Calculated minimum optical phonon frequency and elastic constant C33 of crystals that contain niobium

The table lists the minimum optical phonon frequency and elastic constant C33 of 8 crystals that contain niobium, calculated with PET-OMat-S in UPET.

```
crystal            min. optical phonon at Γ (cm⁻¹)  C33 (GPa)
YNbSN2 (P-6m2)                                  61      240.8
NbWMoSi6 (I4mm)                                118      425.8
Nb2BiAsS4 (P-3m1)                               26      225.1
NbCrC2 (P-6m2)                                 240      733.3
TiNbCo2 (P4/mmm)                               127      275.6
TiNbMn2O6 (R3)                                 130      187.2
Nb2Fe8WMo (P3m1)                                83      281.6
TiTaNb5N7 (I4mm)                                49      517.1
```

Of all entries, NbCrC2 has the highest minimum optical phonon frequency, 240 cm⁻¹, and Nb2BiAsS4 the lowest, 26 cm⁻¹. The elastic constant C33 does not follow the minimum optical phonon frequency in any clear way here.